**Distance to the site's neighbours and change in volume per atom across point defects in crystals that contain caesium**

Below you'll find distance to the site's neighbours and change in volume per atom for 17 point defects in crystals that contain caesium. These are calculated values (MACE-MPA-0, run in MACE 0.3.16).

| crystal | crystal structure | defect | mean distance to neighbours (Å) | change in volume (%) |
|---|---|---|---|---|
| Cs2BrCl | R-3m | Se-doped, cell of 28 atoms | 3.57 | 0.534 |
| Cs4Au7Sn2 | R-3m | Al-doped, cell of 26 atoms | 2.64 | −2.297 |
| CsAuO | I4/mmm | 25% F | 2.26 | 1.650 |
| Cs2NaYF6 | Fm-3m | 8.33% S | 2.91 | 11.899 |
| CsCdBr3 | cubic perovskite | 25% Au | 2.83 | 4.037 |
| CsHgSb | P6_3/mmc | 25% Sn | 2.85 | 1.515 |
| Cs2HfCl6 | Fm-3m | Te-doped, cell of 36 atoms | 2.77 | 4.707 |
| Cs2SnCl6 | Fm-3m | In-doped, cell of 36 atoms | 2.56 | 1.528 |
| CsCuO | Cmcm | 12.5% F | 1.99 | 0.453 |
| CsH | CsCl type | O-doped, cell of 32 atoms | 3.19 | 0.702 |
| CsY2AsC | P4mm | 8.33% Ca, +1% biaxial strain in the (001) plane | 2.63 | 0.047 |
| CsCl | CsCl type | 6.25% Ba | 3.35 | −1.487 |
| CsPb2Br5 | I4/mcm | Ba-doped, cell of 32 atoms | 3.57 | −2.844 |
| CsYCdSe3 | Cmcm | 25% Al | 2.44 | −0.084 |
| CsAuCl3 | I4/mmm | Pt-doped, cell of 30 atoms | 2.32 | 0.371 |
| Cs2AgBiCl6 | Fm-3m | Pb-doped, cell of 40 atoms | 2.84 | 3.733 |
| Cs2P3 | Fmmm | 25% Sr | 3.35 | −6.285 |

In this set, knowing the change in volume per atom doesn't tell you much about the distance to the site's neighbours. The 3 crystals that contain bromine have a mean distance to the site's neighbours of 3.32 Å. The rest come to 2.72 Å.